Calculated density and volume per atom of crystals of three elements

We calculated the density and volume per atom of 8 crystals of three elements with PBE, using VASP 6.6.1, and collect the results in the table below. The mean atomic mass is determined by the composition and is therefore not an outcome of the calculations.

\begin{tabular}{lrrrr}
\hline
crystal & structure & mean atomic mass (u) & density (g/cm³) & volume per atom (Å³) \\
\hline
K2Ru2B & R-3m & 58.2 & 4.1 & 23.8 \\
HoAuCl4 & P6/mmm & 84.0 & 6.4 & 21.9 \\
Mg3Sn2N2 & P6/mmm & 48.3 & 3.3 & 24.1 \\
TaSnBr & Pmmm & 126.5 & 7.8 & 26.9 \\
La2LuN3 & P-3m1 & 82.5 & 8.1 & 16.9 \\
Al3SiSe & P3m1 & 37.6 & 3.1 & 20.3 \\
ZrIn2Te2 & P-6m2 & 115.2 & 3.7 & 51.8 \\
CdSb2C & I-42d & 92.0 & 6.3 & 24.3 \\
\hline
\end{tabular}

For the majority of entries, a crystal whose volume per atom is larger than that of another also has a higher mean atomic mass. Comparing Mg3Sn2N2 and HoAuCl4 shows a deviation from this behaviour, since Mg3Sn2N2 combines a larger volume per atom (24.1 Å³ against 21.9 Å³) with a mean atomic mass that is lower (48.3 u against 84.0 u). Although the volume per atom is almost identical for Mg3Sn2N2 (24.1 Å³) and CdSb2C (24.3 Å³), the mean atomic mass differs markedly, at 48.3 u and 92.0 u, respectively.